Net spin moments per atom across crystals of four elements

Using LDA as implemented in GPAW 26.7.0, we obtain the net spin moments per atom of 10 crystals of four elements, shown in the table. The calculations start from structures relaxed with rev-vdW-DF2. The mean atomic mass follows from the formula alone and is not a result of the calculations.

```
crystal            net moment per atom (μB)  mean atomic mass (u)
ReMoSn2Te8 (P3m1)                      0.00                 128.4
VW3SeS7 (P3m1)                         0.03                  75.5
VW3Se3S5 (P3m1)                        0.05                  83.3
TiAlSb2O6 (Pmm2)                       0.06                  41.4
ZrVSnS6 (P3m1)                         0.11                  50.4
TiVPtSe6 (P3m1)                        0.12                  85.3
HfVPtSe6 (P3m1)                        0.13                  99.8
ZrVPtSe6 (P3m1)                        0.13                  90.1
HfVTe2S2 (P2/m)                        0.19                  91.5
CrGaS2Cl2 (Pmm2)                       0.50                  42.8
```

The largest net spin moment per atom belongs to CrGaS2Cl2, with 0.50 μB. At the other end, the net spin moment per atom of ReMoSn2Te8 is smallest, with 0.00 μB. No consistent trend links the mean atomic mass to the net spin moment per atom among the crystals listed.